What follows is a table of effective hole mass, band gap and effective electron mass for 9 crystals of space group I-42m, all of it calculated with mBJ in VASP. The structures themselves come from an earlier relaxation with PBE.

| crystal | hole mass (mₑ) | band gap (eV) | electron mass (mₑ) |
|---|---|---|---|
| NaLaPb2O6 | 0.8 | 0.516 | 0.25 |
| In4As3P | 0.1 | 0.588 | 0.05 |
| Al4BiSb2As | 0.2 | 1.283 | 0.11 |
| SrTiAl2O6 | 1.3 | 2.101 | 1.78 |
| Al4As3P | 0.3 | 2.148 | 0.35 |
| K2Li2HfTiN4 | 1.4 | 3.018 | 1.19 |
| Mg2ZnCdS4 | 0.7 | 3.745 | 0.30 |
| SrZrAl2O6 | 1.2 | 3.832 | 1.50 |
| ZrHf2SnO8 | 1.9 | 4.978 | 1.37 |

SrTiAl2O6 has the largest effective electron mass here (1.78 mₑ), while In4As3P sits at the other end with 0.05 mₑ. I see a general tendency for the effective electron mass to be larger when the effective hole mass is larger. It is a tendency, not a law. NaLaPb2O6 and Al4As3P break the pattern. With 0.8 mₑ, NaLaPb2O6 has the larger effective hole mass (against 0.3 mₑ for Al4As3P), while its effective electron mass of 0.25 mₑ is smaller than the 0.35 mₑ of Al4As3P. A further case is K2Li2HfTiN4 compared with SrZrAl2O6. Here K2Li2HfTiN4 has the larger effective hole mass (1.4 mₑ, against 1.2 mₑ for SrZrAl2O6), and still its effective electron mass of 1.19 mₑ is smaller than the 1.50 mₑ I obtained for SrZrAl2O6. On average, the effective electron mass is 0.17 mₑ for the 3 crystals that contain arsenic and 1.06 mₑ for the rest.

Whether each of these crystals can be made is not something these calculations reveal, and some of them are known only on paper.